### Calculated change in volume per atom and distance to the site's neighbours of lead-doped crystals that contain selenium

For each of 6 lead-doped crystals that contain selenium, the change in volume per atom and distance to the site's neighbours were calculated with SevenNet-l3i5 using SevenNet and are given in the table below.

```
crystal,crystal structure,defect,change in volume (%),mean distance to neighbours (Å)
InAgSe2,I-42d,"Pb-doped, cell of 32 atoms",3.2,2.96
CaSe,rock salt,"Pb-doped, cell of 32 atoms",1.1,3.06
LaCuSeO,P4/nmm,"Pb-doped, cell of 32 atoms",2.2,2.47
Li3PSe4,I-42m,"Pb-doped, cell of 32 atoms",3.9,2.93
Ga2Se3,Cc,"Pb-doped, cell of 30 atoms",3.0,2.84
GaInCuAgSe4,I-4,"Pb-doped, cell of 32 atoms",4.6,2.93
```

The change in volume per atom ranges from 1.1 % for Pb-doped CaSe to 4.6 % for Pb-doped GaInCuAgSe4. No clear relation between the change in volume per atom and the distance to the site's neighbours is apparent in these data.